Surface energy and mean nearest-neighbour distance of films with (100) faces

Below are 11 films with (100) faces. For each one the surface energy and mean nearest-neighbour distance were calculated with SevenNet-0, using SevenNet.

```
crystal         crystal structure    film  surface energy (J/m²)  mean nearest-neighbour distance (Å)
AlIn2Sb3(100)               I-4m2   9.1 Å                   0.34                               2.7588
NbMo(100)                    Cmmm   6.4 Å                   2.78                               2.6851
BaMg2Pb2(100)              P4/nmm   9.9 Å                   0.37                               3.0753
RuRe3(100)                   Imm2   4.1 Å                   2.95                               2.5515
TiSiGe(100)                  Fdd2   4.9 Å                   1.01                               2.4495
MgZn4O5(100)                 C2/m   8.7 Å                   1.64                               2.0075
Zr4CuAg(100)                 C2/m  17.1 Å                   1.78                               2.8846
YNi2Si2(100)               I4/mmm   7.9 Å                   1.35                               2.3998
Hf5NbN6(100)                 C2/m  14.2 Å                   2.19                               2.1807
Sr2ZrTiO6(100)               I4/m   5.7 Å                   0.76                               2.0232
YTiO3(100)                   Pnma  11.4 Å                   0.97                               2.0429
```

Compare the mean nearest-neighbour distance with the surface energy. No clear pattern appears. BaMg2Pb2(100) has the largest mean nearest-neighbour distance in the table, 3.0753 Å. The smallest mean nearest-neighbour distance belongs to MgZn4O5(100), with 2.0075 Å.